**Table of surface energy and mean nearest-neighbour distance for films with (0001) faces**

This table collects our PBEsol results for the surface energy and mean nearest-neighbour distance of 19 films with (0001) faces. We run all calculations in VASP 6.6.1.

| crystal | crystal structure | film | surface energy (J/m²) | mean nearest-neighbour distance (Å) |
|---|---|---|---|---|
| CO2(0001) | P3_221 | 4.6 Å | -0.7 | 1.293 |
| Cd(0001) | hcp | 11.3 Å | 0.3 | 2.941 |
| SnO2(0001) | P3_221 | 8.3 Å | 0.5 | 1.957 |
| CdSnO3(0001) | R-3 | 5.0 Å | 0.6 | 2.084 |
| Ag3Sn(0001) | P6_3/mmc | 7.1 Å | 0.8 | 2.931 |
| Y2O3(0001) | P-3m1 | 5.8 Å | 0.9 | 2.265 |
| Al(0001) | P6_3/mmc | 7.0 Å | 0.9 | 2.834 |
| Au(0001) | P6_3/mmc | 4.8 Å | 1.0 | 2.866 |
| Tb(0001) | hcp | 5.6 Å | 1.0 | 3.308 |
| LuOF(0001) | R-3m | 18.6 Å | 1.2 | 2.259 |
| GaInO3(0001) | R-3 | 18.8 Å | 1.2 | 1.988 |
| Ni3S2(0001) | R32 | 7.0 Å | 1.5 | 2.187 |
| NiSi2(0001) | CdI2 type | 21.2 Å | 1.8 | 2.358 |
| NbGe2(0001) | P6_222 | 9.0 Å | 2.0 | 2.628 |
| Ge3N4(0001) | P6_3/m | 4.6 Å | 2.2 | 1.786 |
| CoIr2(0001) | CdI2 type | 6.4 Å | 2.2 | 2.537 |
| Rh(0001) | hcp | 4.4 Å | 2.4 | 2.599 |
| SiO2(0001) | P3_221 | 5.5 Å | 2.4 | 1.578 |
| Ru(0001) | hcp | 4.3 Å | 2.9 | 2.509 |

We find no clear link between surface energy and mean nearest-neighbour distance here. Ru(0001) has the highest surface energy in the table, 2.9 J/m², and CO2(0001) has the lowest surface energy, -0.7 J/m². We split the table into the 3 crystals that contain tin and the others. The mean surface energy is 0.6 J/m² for the first group and 1.4 J/m² for the second.